The following 10 crystals that contain platinum were calculated with PBE+D3(BJ). The program was VASP 6.6.1. The table shows their mean nearest-neighbour distance, Fermi velocity and density of states near the Fermi level.

\begin{tabular}{lrrr}
\hline
crystal & mean nearest-neighbour distance (Å) & mean Fermi velocity (×10⁵ m/s) & DOS within 0.2 eV of the Fermi level (states/eV per atom) \\
\hline
NiPtS2 (R3m) & 2.2340 & 4.988 & 0.57 \\
PtPI (P3m1) & 2.5475 & 5.590 & 0.42 \\
PdPtAsI (R3m) & 2.5585 & 5.680 & 0.42 \\
PtTe (NiAs type) & 2.7977 & 6.425 & 0.56 \\
Pt2TeS (R3m) & 2.4671 & 6.528 & 0.53 \\
PtAs2 (I4/mmm) & 2.7094 & 6.903 & 0.45 \\
PtSb2 (I4/mmm) & 2.8805 & 7.488 & 0.44 \\
PtBi2 (I4/mmm) & 2.9709 & 7.822 & 0.44 \\
PtSn2 (I4/mmm) & 2.8769 & 8.487 & 0.53 \\
PtTe (rock salt) & 2.7569 & 11.327 & 0.53 \\
\hline
\end{tabular}

The crystals PtSb2 and PtSn2 have almost equal mean nearest-neighbour distance (2.8805 Å and 2.8769 Å). Yet their density of states near the Fermi level is clearly different (0.44 states/eV per atom and 0.53 states/eV per atom). In this table, the mean nearest-neighbour distance and the density of states near the Fermi level show no clear relation. On average, the density of states near the Fermi level is 0.54 states/eV per atom for the 3 crystals that contain tellurium, and 0.47 states/eV per atom for the rest.